Computed volume per atom, minimum optical phonon frequency, formation energy and band gap for crystals of space group Pmm2 that contain oxygen

Calculations with PBEsol in VASP have now been completed for 11 crystals of space group Pmm2 that contain oxygen, and the table presents the resulting volume per atom, minimum optical phonon frequency, formation energy and band gap.

```
crystal     volume per atom (Å³)  min. optical phonon at Γ (cm⁻¹)  formation energy (eV/atom)  band gap (eV)
Na2CdGeO4                  11.58                             −293                       −1.42            0.0
Ca2TaBiO6                  16.31                             −138                       −2.46            1.6
BaHf2SnO6                  14.14                               31                       −3.06            3.2
Ba2LaTaO6                  17.70                               32                       −3.07            2.9
Ba2TaBiO6                  17.37                               33                       −2.53            1.8
RbYSeO                     29.51                               41                       −1.99            0.8
ScCuTeO                    17.70                               50                       −1.42            0.0
SrCaZrTiO6                 13.08                               66                       −3.28            2.7
KLiTa2O6                   12.56                               75                       −2.74            2.1
YAgSO                      17.87                               80                       −1.69            0.6
NaLiCo2O4                   9.43                               83                       −1.36            0.0
```

Among all entries, the minimum optical phonon frequency is highest for NaLiCo2O4, with 83 cm⁻¹, and lowest for Na2CdGeO4, with −293 cm⁻¹. Within this set of crystals, the minimum optical phonon frequency gives no reliable indication of the band gap. Band gaps obtained with PBEsol tend to be smaller than the corresponding measured gaps. Where a phonon frequency in the table is listed as negative, the frequency is in fact imaginary. This means that the crystal is not stable in the structure considered. These calculations leave open whether all of the crystals can actually be made, and some of them have so far existed only on paper.